This table gives calculated density and volume per atom of 8 crystals of space group R-3m. The calculations were done with PBE in VASP 6.6.1. Mean atomic mass follows from the formula alone and is not a result of the calculations.

| crystal | density (g/cm³) | mean atomic mass (u) | volume per atom (Å³) |
|---|---|---|---|
| NaTlCl2 | 4.3 | 74.6 | 28.48 |
| CaZnTe2 | 5.3 | 90.2 | 28.44 |
| Zn7Te6Se | 6.6 | 93.0 | 23.33 |
| Li4In2SnPb | 5.9 | 72.9 | 20.58 |
| ZrCu | 7.0 | 77.4 | 18.43 |
| Zn6AlSn | 6.2 | 67.2 | 18.09 |
| Hf4TiC5 | 11.3 | 82.2 | 12.09 |
| Co3Cu | 9.0 | 60.1 | 11.14 |

NaTlCl2 has the largest volume per atom in the table (28.48 Å³), and Co3Cu has the smallest volume per atom (11.14 Å³). A higher density tends to come with a smaller volume per atom. Zn7Te6Se and Li4In2SnPb go against this. Zn7Te6Se has the higher density (6.6 g/cm³ against 5.9 g/cm³), yet its volume per atom, 23.33 Å³, is larger than that of Li4In2SnPb, 20.58 Å³. Density is mean atomic mass over volume per atom. For Zn7Te6Se, the mean atomic mass is 93.0 u, against 72.9 u for Li4In2SnPb. This is why Zn7Te6Se is the denser of the two, even though its atoms take up more room.